**Ionisation energy, band gap and electron affinity: values for sheets that contain selenium**

For each of 14 sheets that contain selenium, the table records the ionisation energy, band gap and electron affinity as calculated with PBE0@PBE in GPAW 26.7.0. The calculations start from structures relaxed beforehand with rev-vdW-DF2.

```
crystal           form  ionisation energy (eV)  band gap (eV)  electron affinity (eV)
PbSeO3        2 layers                     7.1           5.15                    1.98
GaSe          2 layers                     6.2           2.83                    3.37
CdPSe3        2 layers                     6.6           2.82                    3.80
WSe2          2 layers                     5.6           2.50                    3.10
W2SeS3        2 layers                     5.5           2.49                    3.01
GeSe      single layer                     5.1           2.22                    2.85
PtSn3Se8  single layer                     6.7           2.22                    4.46
ZrSeS         4 layers                     6.6           2.12                    4.51
Sb2Se3    single layer                     5.9           2.01                    3.88
PbSe          4 layers                     5.1           1.97                    3.14
GeSnSeS       2 layers                     5.2           1.91                    3.31
SnSe          2 layers                     4.8           1.85                    2.98
Pb2TeSe   single layer                     4.9           1.83                    3.10
MoTeSe        2 layers                     4.7           1.80                    2.94
```

A larger band gap generally goes with a higher ionisation energy in this table, with some exceptions. The tendency does not hold for WSe2 and ZrSeS. With a band gap of 2.50 eV, WSe2 exceeds ZrSeS (2.12 eV), while its ionisation energy of 5.6 eV is lower than the 6.6 eV of ZrSeS. A further exception is found in GaSe and PtSn3Se8. Although the band gap of GaSe is larger, at 2.83 eV compared with 2.22 eV, its ionisation energy (6.2 eV) is lower than that of PtSn3Se8 (6.7 eV). The band gap is largest for PbSeO3 and smallest for MoTeSe, the two values being 5.15 eV and 1.80 eV.